### Table of crystals that contain nitrogen with effective hole mass and band gap

Below are effective hole mass and band gap for 10 crystals that contain nitrogen. All numbers come from our own revTPSS calculations in VASP 6.6.1. We take structures that were relaxed beforehand with PBEsol, not with the method of these calculations.

| crystal | structure | hole mass (mₑ) | band gap (eV) |
|---|---|---|---|
| ScAl2GaN4 | Pm | 3.09 | 3.0 |
| Li3InH8N4 | I-4 | 2.46 | 1.4 |
| YGa3N4 | Amm2 | 1.33 | 0.9 |
| YAlGa2N4 | P-42m | 1.20 | 1.4 |
| Y2ScAlGa4N8 | P3m1 | 1.10 | 1.8 |
| Y2GaInN4 | R3m | 0.63 | 1.1 |
| YSc2GaN4 | Cm | 0.60 | 0.6 |
| Sc3AlIn2N6 | P3m1 | 0.53 | 0.7 |
| YSc3AlN5 | Cm | 0.42 | 0.3 |
| Ga3InN4 | Amm2 | 0.23 | 0.7 |

The table shows the effective hole mass mostly following the band gap: larger band gap, larger effective hole mass. Y2ScAlGa4N8 and YGa3N4 do not fit the tendency. With the larger band gap (1.8 eV against 0.9 eV), Y2ScAlGa4N8 still has the smaller effective hole mass (1.10 mₑ against 1.33 mₑ). The effective hole mass is largest for ScAl2GaN4 (3.09 mₑ) and smallest for Ga3InN4 (0.23 mₑ).